## Computed maximum atomic spin moment, degree of spin polarisation near the Fermi level and density of states near the Fermi level for crystals that contain cobalt

Calculated values of the maximum atomic spin moment, degree of spin polarisation near the Fermi level and density of states near the Fermi level for 9 crystals that contain cobalt are summarized below. The calculations used LDA as implemented in SIESTA. The crystal structures had been relaxed with PBEsol before these calculations. The mean atomic mass is given for reference and follows from the formula, not from the calculations.

| crystal | structure | max. spin moment of an atom (μB) | mean atomic mass (u) | degree of spin polarisation (%) | DOS within 0.2 eV of the Fermi level (states/eV per atom) |
|---|---|---|---|---|---|
| Co4Ni2Ru | Cm | 1.40 | 65 | 20 | 1.4 |
| VCo3 | I4/mmm | 0.73 | 57 | 5 | 1.3 |
| Co2Ni3 | Immm | 1.55 | 59 | 73 | 1.2 |
| Co5NiSi3 | Amm2 | 0.75 | 49 | 36 | 1.1 |
| Fe4Co5Pt | Cmmm | 2.61 | 71 | 63 | 1.0 |
| CoPdGe | P4/nmm | 0.40 | 79 | 45 | 1.0 |
| FeCo2Pd2 | C2/m | 2.85 | 77 | 70 | 1.0 |
| Fe3CoPd3 | Cm | 2.80 | 78 | 69 | 0.9 |
| Ba2CoAg2Se2O2 | I4/mmm | 1.95 | 82 | 82 | 0.5 |

The degree of spin polarisation near the Fermi level ranges from 5 % for VCo3 to 82 % for Ba2CoAg2Se2O2. A higher density of states near the Fermi level is mostly accompanied by a lower degree of spin polarisation near the Fermi level in this set, though not in every case. Co2Ni3 runs against this trend. Its density of states near the Fermi level is higher than that of Fe4Co5Pt (1.2 states/eV per atom against 1.0 states/eV per atom), yet its degree of spin polarisation near the Fermi level is higher (73 % against 63 %). The 3 crystals that contain iron have a mean degree of spin polarisation near the Fermi level of 67 %, the others one of 44 %.